**Calculated basal-plane thermal expansion coefficient at 300 K, transverse speed of sound, heat capacity at 300 K and electronic permittivity of crystals of three elements**

The table below collects the calculated basal-plane thermal expansion coefficient at 300 K, transverse speed of sound, heat capacity at 300 K and electronic permittivity of 6 crystals of three elements, obtained with PBEsol in VASP.

```
crystal  structure  basal-plane thermal expansion coefficient at 300 K (×10⁻⁶/K)  transverse speed of sound (km/s)  isobaric heat capacity at 300 K (J/(K·mol of atoms))  electronic relative permittivity
LuPO4     I4_1/amd                                                           4.2                               3.3                                                    17                               3.4
NaInO2        R-3m                                                          10.3                               3.2                                                    21                               3.9
GaAlN2        P3m1                                                           3.5                               4.9                                                    17                               5.1
CsYTe2        R-3m                                                          14.1                               1.8                                                    25                               6.9
B3PN2        I-4m2                                                           2.7                               8.7                                                    11                               8.1
LiYTe2        R-3m                                                          19.0                               2.0                                                    25                               9.1
```

As a rule, the heat capacity at 300 K tends to be lower where the transverse speed of sound is higher.